### Calculated minimum direct gaps of crystals of space group P-3m1

Calculations with SCAN in GPAW 26.7.0 gave the minimum direct gaps of 14 crystals of space group P-3m1, which are collected in the table below. Relaxation of the crystal structures had been carried out beforehand with PBEsol. The mean atomic mass did not come from the calculations. It was obtained directly from the formula of each crystal.

| crystal | minimum direct gap (eV) | mean atomic mass (u) |
|---|---|---|
| CdPb2SeS2 | 0.987 | 112 |
| CaCd2As2 | 0.711 | 83 |
| La2SO2 | 3.674 | 68 |
| CaCd2P2 | 1.379 | 65 |
| Y2InN3 | 2.383 | 56 |
| Cs2PdC2 | 1.869 | 79 |
| AlInCu2O4 | 1.793 | 42 |
| Li2CuBr3 | 2.713 | 53 |
| Rb2PdC2 | 1.648 | 60 |
| CaCd2Sb2 | 0.382 | 102 |
| CaMg2Sb2 | 1.852 | 66 |
| Li2CuI3 | 2.209 | 76 |
| Al2GaN3 | 4.671 | 28 |
| Li2CuCl3 | 3.104 | 31 |

The minimum direct gap ranged from 0.382 eV for CaCd2Sb2 to 4.671 eV for Al2GaN3. The minimum direct gap and the mean atomic mass generally moved in opposite directions: a larger minimum direct gap mostly went with a lower mean atomic mass. One exception was La2SO2, whose minimum direct gap of 3.674 eV was larger than the 1.793 eV of AlInCu2O4, while its mean atomic mass, 68 u, was higher than that of AlInCu2O4, 42 u. Another such case was found for Cs2PdC2 and CaCd2P2. Of the two, Cs2PdC2 had the larger minimum direct gap, at 1.869 eV compared with 1.379 eV for CaCd2P2, but its mean atomic mass was higher, at 79 u against 65 u. A mean minimum direct gap of 0.865 eV was found for the 4 crystals that contain cadmium, against 2.592 eV for the rest.